### Calculated minimum direct gaps of crystals of space group Pm

Using SCAN in VASP 6.6.1, the minimum direct gaps were calculated for 8 crystals of space group Pm, and these values make up the table below. For the structures, I used geometries that had been relaxed earlier with PBEsol. Unlike the other columns, the mean atomic mass was not calculated but taken from the formula of each crystal.

| crystal | mean atomic mass (u) | minimum direct gap (eV) |
|---|---|---|
| Hf2GeN4 | 69.4 | 1.583 |
| ZrTi2Pb3O9 | 63.5 | 2.610 |
| Zn2CdSnO4 | 53.2 | 2.097 |
| Mg3Zn5Se4S4 | 52.7 | 2.424 |
| CaZrTiPbO6 | 48.2 | 3.385 |
| K2TaNbO6 | 44.8 | 2.593 |
| HfTi3O8 | 37.5 | 3.651 |
| NaNbO3 | 32.8 | 3.363 |

In most cases, the crystals with a larger minimum direct gap are the ones whose mean atomic mass is lower, so the two properties tend to change in opposite directions. Not all crystals fit this pattern, as the case of ZrTi2Pb3O9 and Mg3Zn5Se4S4 shows: the minimum direct gap of ZrTi2Pb3O9 is larger (2.610 eV against 2.424 eV), while its mean atomic mass is higher (63.5 u against 52.7 u). With a minimum direct gap of 3.385 eV, CaZrTiPbO6 is very close to NaNbO3 at 3.363 eV, yet the mean atomic mass of CaZrTiPbO6 is 48.2 u compared with 32.8 u for NaNbO3.